The table lists the electron affinity and minimum direct gap of 8 films with (110) faces, calculated with LDA in VASP. Prior to these calculations, the crystal structures were relaxed with r2SCAN.

```
crystal,crystal structure,film,electron affinity (eV),minimum direct gap (eV)
ReMoTe2S2(110),Imm2,10.0 Å,4.7,0.32
SnPbTe2(110),P4/mmm,12.7 Å,3.9,0.72
SiGe(110),zinc blende,"15.7 Å, H-capped",3.7,0.78
CdGeAs2(110),I-42d,4.2 Å,4.6,0.93
LiGaSe2(110),I-42d,10.4 Å,4.0,2.22
ZnS(110),zinc blende,7.7 Å,3.9,2.34
HfSnO4(110),I4_1md,9.7 Å,5.8,2.37
YAsO4(110),I4_1/amd,10.0 Å,4.4,3.51
```

Of the crystals in the table, YAsO4(110) has the largest minimum direct gap (3.51 eV) and ReMoTe2S2(110) the smallest minimum direct gap (0.32 eV). The data give no indication of a systematic dependence of the minimum direct gap on the electron affinity.